Below you'll find work function and mean nearest-neighbour distance for 15 single layers. These are calculated values. I used VASP with r2SCAN+D3(BJ).

```
crystal      work function (eV)  mean nearest-neighbour distance (Å)
W2N3                      7.206                                2.052
NbMoS4                    6.165                                2.421
HfSnSe4                   6.141                                2.680
TiSnSe3S                  5.989                                2.532
VWMoS6                    5.901                                2.373
NbSe2                     5.704                                2.601
Nb2PdS6                   5.696                                2.400
NbW3Se4S4                 5.646                                2.451
GeSn2Te4Se2               5.364                                2.758
VSe2                      5.135                                2.472
TiClO                     5.084                                2.123
CuTe                      4.677                                2.586
WTe2                      4.615                                2.744
ReMoSe4                   4.455                                2.508
ReWMo2S8                  4.177                                2.392
```

W2N3 has the largest work function, at 7.206 eV. ReWMo2S8 has the smallest, at 4.177 eV. Work function and mean nearest-neighbour distance don't seem related here. Neither one tells you much about the other. The mean work function is 4.885 eV for the 3 crystals that contain tellurium. For all others it is 5.608 eV.